Films with (110) faces that contain copper: calculated surface energy and mean nearest-neighbour distance

Using EAM as implemented in LAMMPS, we computed the surface energy and mean nearest-neighbour distance of 8 films with (110) faces that contain copper. The table below summarizes these values.

```
crystal       crystal structure    film  surface energy (J/m²)  mean nearest-neighbour distance (Å)
Al2Cu(110)                 Pmmm   8.7 Å                   1.16                               2.5974
CoCu2Ag(110)             P4/mmm   3.8 Å                   1.47                               2.5133
NiCu3(110)                 Pmmm   8.2 Å                   2.19                               2.5000
Co2Cu(110)               I4/mmm   3.6 Å                   1.95                               2.4785
AlCu(110)                P4/mmm   5.9 Å                   1.43                               2.5624
Zr2Cu(110)                 C2/m   9.0 Å                   1.39                               2.7555
Cu(110)                     fcc  13.9 Å                   1.48                               2.5244
CoCuAg2(110)               P4mm   5.8 Å                   1.22                               2.5443
```

Crystals with a larger mean nearest-neighbour distance tend to have a lower surface energy. An exception is NiCu3(110): its mean nearest-neighbour distance is larger than that of Co2Cu(110) (2.5000 Å against 2.4785 Å), yet its surface energy is higher (2.19 J/m² against 1.95 J/m²). Among these crystals, Zr2Cu(110) has the largest mean nearest-neighbour distance at 2.7555 Å, while Co2Cu(110) has the smallest at 2.4785 Å.